For 10 crystals that contain niobium, the elastic constant C11, elastic constant C44 and elastic constant C13 were calculated with PET-OMAD-S. The calculations were run in UPET 0.3.1, and the results are collected in the table below. The calculations leave open whether all of these crystals can be made. Some exist only on paper.

```
crystal     structure  C11 (GPa)  C44 (GPa)  C13 (GPa)
Hf2TiNb3N6       P3m1        461     200.62      214.4
Hf3Nb2CN4        R-3m        451     186.89      184.9
NbAlRh2        P4/mmm        338     111.93      158.8
NbVC2             R3m        292      54.55      153.6
HfNbC2       I4_1/amd        563     117.09       98.8
ZrNbC             R3m        261       6.94       96.9
NbGe2          P6_222        267     100.80       87.4
Ti5NbAl2C4       P3m1        317     119.80       80.7
Zr2TiNb3        P-6m2        166       1.40       79.2
NaNbO3            R-3        193      27.13       30.6
```

The elastic constant C13 ranges from 30.6 GPa for NaNbO3 to 214.4 GPa for Hf2TiNb3N6. The table shows a tendency for the elastic constant C11 to grow as the elastic constant C13 grows. The tendency does not hold for Hf3Nb2CN4 and HfNbC2: Hf3Nb2CN4 has the higher elastic constant C13, 184.9 GPa against 98.8 GPa, but a lower elastic constant C11, 451 GPa against 563 GPa. The 3 crystals that contain hafnium have a mean elastic constant C13 of 166.0 GPa. For the others, the mean is 98.2 GPa. The elastic constant C13 hardly separates HfNbC2 (98.8 GPa) from ZrNbC (96.9 GPa). The elastic constant C11 does, with 563 GPa against 261 GPa.